Crystals that contain oxygen: Poisson's ratio, shear modulus, density and Debye temperature

The table lists 6 crystals that contain oxygen. For each, it gives the Poisson's ratio, shear modulus, density and Debye temperature. All values were calculated with SevenNet-0 in SevenNet.

```
crystal      structure  Poisson's ratio  shear modulus (GPa)  density (g/cm³)  elastic Debye temperature (K)
BaSO4             Cmcm             0.34                15.27             3.66                            262
Ta2CO            P-6m2             0.39                53.11            14.35                            289
Sc2AlGaSiO8         Cm             0.33                59.79             4.09                            579
Hf2TiSnO8           P2             0.32                72.82             7.54                            453
BaSrHfTiO6        Pmmm             0.26                95.36             6.68                            524
HfSiO4        I4_1/amd             0.30                98.83             6.82                            569
```

The top value of the Poisson's ratio belongs to Ta2CO: 0.39. The bottom value belongs to BaSrHfTiO6: 0.26. There is an inverse trend here. Where the Poisson's ratio is higher, the shear modulus is mostly lower. Not every pair fits. Ta2CO has the higher Poisson's ratio, 0.39 compared with 0.34 for BaSO4. Its shear modulus, 53.11 GPa, is higher than the 15.27 GPa of BaSO4. 3 of the crystals contain hafnium. Their mean Poisson's ratio is 0.29. For the others it is 0.35.